The table lists 11 films that contain hydrogen with their surface energy, density of states near the Fermi level and work function, all calculated with PBEsol in GPAW.

```
crystal	crystal structure	film	surface energy (J/m²)	DOS within 0.2 eV of the Fermi level (states/eV per atom)	work function (eV)
YZrHCl(11-20)	R3m	3.5 Å	1.1	1.063	3.02
TaVH(010)	Cm	4.8 Å	2.9	1.053	3.69
Hf2HC(10-10)	R-3m	3.8 Å	2.6	0.878	3.98
NbH(001)	I4/mmm	7.9 Å	2.7	0.806	3.79
ZrCoH3(010)	Cmcm	20.6 Å	2.6	0.467	4.83
HfH2(100)	I4/mmm	8.7 Å	2.2	0.375	3.21
LuH2(110)	fluorite	3.5 Å	1.3	0.276	2.61
NaMnH4(010)	Cmmm	10.2 Å	0.1	0.224	4.54
CaNiGeH(100)	P4/nmm	5.9 Å	1.1	0.218	3.31
BaInCuH6(110)	F-43m	8.1 Å	0.7	0.189	3.81
Li4RhH4(001)	I4/m	8.0 Å	0.7	0.178	3.11
```

- Of the crystals in the table, YZrHCl(11-20) has the highest density of states near the Fermi level, 1.063 states/eV per atom, and Li4RhH4(001) the lowest, 0.178 states/eV per atom.
- Crystals with a higher density of states near the Fermi level mostly have a higher surface energy as well, though not in every case.
- One case against the tendency: YZrHCl(11-20) has a density of states near the Fermi level of 1.063 states/eV per atom and ZrCoH3(010) one of 0.467 states/eV per atom, but the surface energy of YZrHCl(11-20) (1.1 J/m²) is lower than that of ZrCoH3(010) (2.6 J/m²).
- Compare YZrHCl(11-20) and TaVH(010). Their densities of states near the Fermi level nearly match (1.063 states/eV per atom against 1.053 states/eV per atom), while their surface energies are clearly apart (1.1 J/m² against 2.9 J/m²).